**Crystals that contain arsenic: formation energy, density and mean nearest-neighbour distance**

Using the unnamed code with PBEsol, formation energy, density and mean nearest-neighbour distance were computed for 13 crystals that contain arsenic, and these values make up the table below.

| crystal | formation energy (eV/atom) | density (g/cm³) | mean nearest-neighbour distance (Å) |
|---|---|---|---|
| AlGa4SbAs2P2 (Cm) | -0.3087 | 4.679 | 2.4097 |
| ZrAsN2Cl (I-4m2) | -0.3634 | 4.693 | 2.1211 |
| AlB3AsN3 (P3m1) | -0.8073 | 4.177 | 1.7113 |
| Al2Ga2As3P (Amm2) | -0.3959 | 4.216 | 2.4105 |
| AlB5As2P4 (P3m1) | -0.1058 | 3.644 | 1.9613 |
| In4Sb3As (Amm2) | -0.0891 | 5.662 | 2.7340 |
| WAs2 (P6_222) | 0.3073 | 11.601 | 2.6971 |
| AlGa2InAs2N2 (Cm) | -0.2252 | 5.488 | 2.1065 |
| Al4In2BiAs4P (P3m1) | -0.2429 | 4.797 | 2.4970 |
| Hf3AsPS3 (P-6) | -1.1795 | 7.960 | 2.5406 |
| Th4AsP3Te4 (I-42m) | -1.1880 | 8.678 | 3.0125 |
| CaTiAsI (Pmm2) | -0.5893 | 3.938 | 2.6461 |
| GaIn3As3P (Amm2) | -0.2171 | 5.332 | 2.5047 |

The mean nearest-neighbour distance ranges from 1.7113 Å for AlB3AsN3 up to 3.0125 Å for Th4AsP3Te4. As a rule, though not without exceptions, a higher density goes together with a larger mean nearest-neighbour distance in this table. Against the tendency, AlGa2InAs2N2 combines a higher density than CaTiAsI (5.488 g/cm³ against 3.938 g/cm³) with a mean nearest-neighbour distance that is smaller (2.1065 Å against 2.6461 Å). Similar density does not guarantee similar mean nearest-neighbour distance, as AlB3AsN3 (4.177 g/cm³, 1.7113 Å) and Al2Ga2As3P (4.216 g/cm³, 2.4105 Å) show.